**Point defects in crystals that contain indium and their maximum shift of a host atom and maximum gap near the Fermi level**

So far, 12 point defects in crystals that contain indium have been calculated with PBEsol in the unnamed plane-wave code, and their maximum shift of a host atom and maximum gap near the Fermi level are listed in the table.

```json
[
  {"crystal": "In7Te10", "crystal structure": "R32", "defect": "In vacancy (site 3 of 3), cell of 33 atoms", "max. shift of a host atom (Å)": 1.3, "max. gap near the Fermi level (eV)": 0.79},
  {"crystal": "AlInO3", "crystal structure": "P6_3/mmc", "defect": "O vacancy (4-fold site), cell of 39 atoms", "max. shift of a host atom (Å)": 0.2, "max. gap near the Fermi level (eV)": 0.98},
  {"crystal": "AlInCu2O4", "crystal structure": "C2/m", "defect": "In vacancy, −0.5% biaxial strain in the (001) plane, cell of 31 atoms", "max. shift of a host atom (Å)": 0.2, "max. gap near the Fermi level (eV)": 1.31},
  {"crystal": "GaInP2", "crystal structure": "P-4m2", "defect": "In interstitial, cell of 33 atoms", "max. shift of a host atom (Å)": 2.4, "max. gap near the Fermi level (eV)": 0.87},
  {"crystal": "ScInCS", "crystal structure": "P3m1", "defect": "In vacancy, cell of 35 atoms", "max. shift of a host atom (Å)": 1.1, "max. gap near the Fermi level (eV)": 0.60},
  {"crystal": "Zn3GaInO6", "crystal structure": "R3m", "defect": "O vacancy (site 2 of 6), cell of 32 atoms", "max. shift of a host atom (Å)": 0.2, "max. gap near the Fermi level (eV)": 0.38},
  {"crystal": "Al4GaInAs2P4", "crystal structure": "C2", "defect": "Ga interstitial, cell of 49 atoms", "max. shift of a host atom (Å)": 0.2, "max. gap near the Fermi level (eV)": 0.59},
  {"crystal": "Sc3InN4", "crystal structure": "R-3m", "defect": "In vacancy, cell of 31 atoms", "max. shift of a host atom (Å)": 0.1, "max. gap near the Fermi level (eV)": 0.89},
  {"crystal": "AlIn2N3", "crystal structure": "Cm", "defect": "N vacancy (site 4 of 6), cell of 23 atoms", "max. shift of a host atom (Å)": 0.2, "max. gap near the Fermi level (eV)": 1.25},
  {"crystal": "ScIn2Cu3O6", "crystal structure": "C2/m", "defect": "In vacancy, cell of 35 atoms", "max. shift of a host atom (Å)": 0.3, "max. gap near the Fermi level (eV)": 1.52},
  {"crystal": "InHO2", "crystal structure": "Pmn2_1", "defect": "F interstitial, cell of 33 atoms", "max. shift of a host atom (Å)": 0.5, "max. gap near the Fermi level (eV)": 1.22},
  {"crystal": "ScGa2InO6", "crystal structure": "R3", "defect": "Ga interstitial, cell of 41 atoms", "max. shift of a host atom (Å)": 0.4, "max. gap near the Fermi level (eV)": 1.92}
]
```

No clear connection between maximum shift of a host atom and maximum gap near the Fermi level appears in these results. Among these crystals, the Ga interstitial in ScGa2InO6 has the largest maximum gap near the Fermi level (1.92 eV) and the O vacancy in Zn3GaInO6 the smallest (0.38 eV). Averaged over the 6 crystals that contain oxygen, the maximum gap near the Fermi level is 1.22 eV, compared with 0.83 eV for all others.